The table lists the ionisation energy, minimum direct gap and electron affinity of 9 films that contain arsenic, calculated with PBEsol in GPAW 26.7.0. These calculations started from structures that had already been relaxed with r2SCAN.

```
crystal             crystal structure    film  ionisation energy (eV)  minimum direct gap (eV)  electron affinity (eV)
Al2Ga2AsP3(010)                    Cm   5.9 Å                    5.41                      0.4                    4.99
BeSiAs2(110)                    I-42d  11.3 Å                    5.12                      1.1                    4.63
AlGa2Sb2As(11-20)                P3m1   6.4 Å                    4.82                      0.4                    4.63
Al2GaAsP2(010)                   Imm2   9.8 Å                    5.33                      1.1                    4.48
In2SbAs(11-20)                    R3m   6.7 Å                    4.71                      0.6                    4.37
Ga3InSb2As2(11-20)               P3m1  10.7 Å                    4.65                      0.7                    3.98
Ga6As5P(010)                       Cm  11.9 Å                    4.91                      1.2                    3.97
AlInAsP(11-20)                   P3m1   8.2 Å                    5.40                      1.8                    3.71
Ga2InAs2P(100)                   Imm2   4.1 Å                    5.26                      1.9                    3.51
```

Of the entries, 3 contain antimony. Their mean minimum direct gap was 0.6 eV, compared with 1.2 eV for the others. A larger electron affinity generally went together with a smaller minimum direct gap. One exception was BeSiAs2(110): its electron affinity was larger than that of In2SbAs(11-20) (4.63 eV against 4.37 eV), yet its minimum direct gap was larger (1.1 eV against 0.6 eV).